Comparison of formation energy and density across crystals that contain gold

For 13 crystals that contain gold, the formation energy and density were calculated with WC, using GPAW, and the results are collected in the following table.

```
crystal,formation energy (eV/atom),density (g/cm³)
FeNiAu2 (P4/mmm),0.1309,14.753
MnAu3 (Cu3Au type),0.0428,15.907
Au7Sn (Fm-3m),-0.0337,17.263
Au3Sn (Cu3Au type),-0.0471,15.667
AuSn (P6_3/mmc),-0.0610,9.715
AuSn (P4/mmm),-0.0735,12.289
AuSn (CsCl type),-0.0764,12.283
AuSn (R-3m),-0.1729,11.656
MgAu3 (Cu3Au type),-0.4180,14.814
MgAuSn (half-Heusler),-0.5030,8.496
ScAuSn (half-Heusler),-0.8479,9.018
Sr2Au2AsP (P-6m2),-0.9444,7.935
Rb2InAuBr6 (Fm-3m),-1.1395,4.935
```

As a rule, though not without exceptions, the formation energy is higher for those crystals whose density is higher. An exception to this is found in MgAu3 and AuSn (P6_3/mmc). The density of MgAu3 is higher (14.814 g/cm³ against 9.715 g/cm³), yet its formation energy is lower, at -0.4180 eV/atom compared with -0.0610 eV/atom. With density values of 14.753 g/cm³ and 14.814 g/cm³, FeNiAu2 and MgAu3 are nearly matched, but the formation energy of FeNiAu2 (0.1309 eV/atom) differs clearly from that of MgAu3 (-0.4180 eV/atom).